All of the numbers in the following table come from calculations with PET-OMAD-S, run in UPET. They give the estimated Vickers hardness, bulk modulus and Debye temperature of 14 crystals that contain germanium.

```
crystal    structure  estimated Vickers hardness (GPa)  bulk modulus (GPa)  elastic Debye temperature (K)
Si8GeC7           Pm                             21.32               184.1                          930.6
Si3GeSnC3         C2                             14.57               146.4                          623.5
Si3GeC2         C222                             14.91               146.0                          712.4
Si4GeC           P-1                             10.13               109.4                          585.4
GeSn4C3        P-43m                              7.84                99.2                          353.9
Si11Ge            C2                              7.53                86.0                          530.8
Si9Ge            I-4                              7.49                85.5                          523.2
Si3Ge3SnC       Pmm2                              6.46                84.8                          374.5
Si5Ge3         P-43m                              7.13                79.6                          437.2
SiGe7         Pmn2_1                              6.55                69.8                          346.0
Si3GeSn3          Cm                              4.03                58.6                          268.1
SiGeSn2         C2/m                              3.54                53.3                          236.3
SiGe6Sn5        P31m                              3.96                52.3                          243.4
SiGeSn2         P2/c                              2.86                50.3                          213.3
```

If we sort the table by estimated Vickers hardness, Si8GeC7 comes out on top with 21.32 GPa, and SiGeSn2 (P2/c) sits at the bottom with 2.86 GPa. As a rule of thumb for this table, a higher bulk modulus mostly comes with a higher estimated Vickers hardness, even if not every pair of crystals follows it.

The comparison of Si3GeSnC3 with Si3GeC2 goes against the trend. Although Si3GeSnC3 has the higher bulk modulus of the two, 146.4 GPa rather than 146.0 GPa, its estimated Vickers hardness is lower: 14.57 GPa against 14.91 GPa. Averaged over the 6 crystals that contain carbon, the estimated Vickers hardness is 12.54 GPa. For all the other crystals, the average is 5.39 GPa.